### Crystals that contain selenium compared by density of states near the Fermi level, volume per atom and density

Using SIESTA at the LDA level, we computed the density of states near the Fermi level, volume per atom and density of 16 crystals that contain selenium. The table collects these results. The mean atomic mass is included for comparison. It is taken from the formula and does not depend on the calculations.

```
crystal            structure  DOS within 0.2 eV of the Fermi level (states/eV per atom)  mean atomic mass (u)  volume per atom (Å³)  density (g/cm³)
WSnTe3Se                P3m1                                                       0.37                 127.4                  26.1              8.1
KNbSe3      cubic perovskite                                                       0.49                  73.8                  25.7              4.8
HfPtTe2Se2                Pm                                                       0.27                 131.1                  24.0              9.1
TiMoTe2Se2             P-6m2                                                       0.47                  92.8                  22.4              6.9
HgSe                  I4/mmm                                                       0.45                 139.8                  22.3             10.4
ZnHg2TeSe2              Immm                                                       0.41                 125.4                  22.3              9.3
CdSe               rock salt                                                       0.32                  95.7                  21.9              7.2
FePdTe2Se2              P2/m                                                       0.72                  95.9                  20.9              7.6
ZrSe                 WC type                                                       0.10                  85.1                  19.3              7.3
LiTi3Se6               P-3m1                                                       0.43                  62.4                  19.3              5.4
Pt3Se5S                 P3m1                                                       0.23                 112.5                  19.0              9.8
ZrHgSeO2              P4/mmm                                                       0.31                  80.6                  17.7              7.5
ZrCdSeO2              P4/mmm                                                       0.22                  62.9                  17.6              5.9
NiPtSe2                  R3m                                                       0.58                 102.9                  17.3              9.9
VMoSeS3                 P3m1                                                       0.40                  53.7                  17.2              5.2
FeSe               NiAs type                                                       1.09                  67.4                  14.6              7.7
```

No crystal in the table exceeds HgSe in density (10.4 g/cm³), and none falls below KNbSe3 (4.8 g/cm³). Compare the density with the mean atomic mass: where one is higher, the other is usually higher too. FeSe and TiMoTe2Se2 go against this. The density is higher for FeSe (7.7 g/cm³) than for TiMoTe2Se2 (6.9 g/cm³), whereas the mean atomic mass of FeSe, 67.4 u, is lower than that of TiMoTe2Se2, 92.8 u. TiMoTe2Se2 ends up less dense than FeSe even with the heavier atoms. The volume per atom settles it: 22.4 Å³ for TiMoTe2Se2 against 14.6 Å³ for FeSe. Since density is just mean atomic mass divided by volume per atom, that difference in volume is the whole reason. Split the table into the 3 crystals that contain platinum and the rest. The mean density is 9.6 g/cm³ in the first group and 7.2 g/cm³ in the second.